We compute the maximum atomic spin moments of 17 crystals that contain zinc with r2SCAN, using VASP 6.6.1, and collect the results in the table below. A preceding relaxation with PBE+U provides the crystal structures used here. The mean atomic mass column reflects the composition only and is not a result of the calculations.

\begin{tabular}{lrr}
\hline
crystal & max. spin moment of an atom (μB) & mean atomic mass (u) \\
\hline
Cs3MnZn2F9 (P6\_3/mmc) & 4.6 & 50.36 \\
MnZnGeO4 (Pnma) & 4.6 & 36.71 \\
Nb2Mn2Zn2O9 (P-3c1) & 4.5 & 38.03 \\
MnZn3Cr8O16 (C222) & 4.5 & 32.97 \\
Zn3Fe8NiO16 (Pmm2) & 4.1 & 34.20 \\
Na2MnZnF7 (Imma) & 3.8 & 27.21 \\
MgZn8FeO10 (P1) & 3.7 & 38.16 \\
Sr2Zn5Fe2F18 (P-1) & 3.7 & 35.40 \\
V2Zn2CrO8 (Cmce) & 3.0 & 31.74 \\
MnZnO3 (R-3) & 2.9 & 33.66 \\
Zn4Co6O13 (Fmm2) & 2.9 & 35.79 \\
Zn2CoSb2O8 (C2/c) & 2.7 & 43.17 \\
ZnCo5O8 (F-43m) & 2.6 & 34.86 \\
V4ZnCoO8 (I-4) & 2.6 & 32.58 \\
ScZnCr3O8 (P6\_3mc) & 2.5 & 30.33 \\
Rb4ZnNi3F12 (Im-3m) & 1.8 & 40.57 \\
Rb2Zn2Ni4O7 (P4\_2/mnm) & 1.6 & 43.23 \\
\hline
\end{tabular}

Averaged over the 6 crystals that contain manganese, the maximum atomic spin moment is 4.1 μB. The other crystals give a mean of 2.8 μB. In this set, the mean atomic mass does not follow the maximum atomic spin moment in any evident way.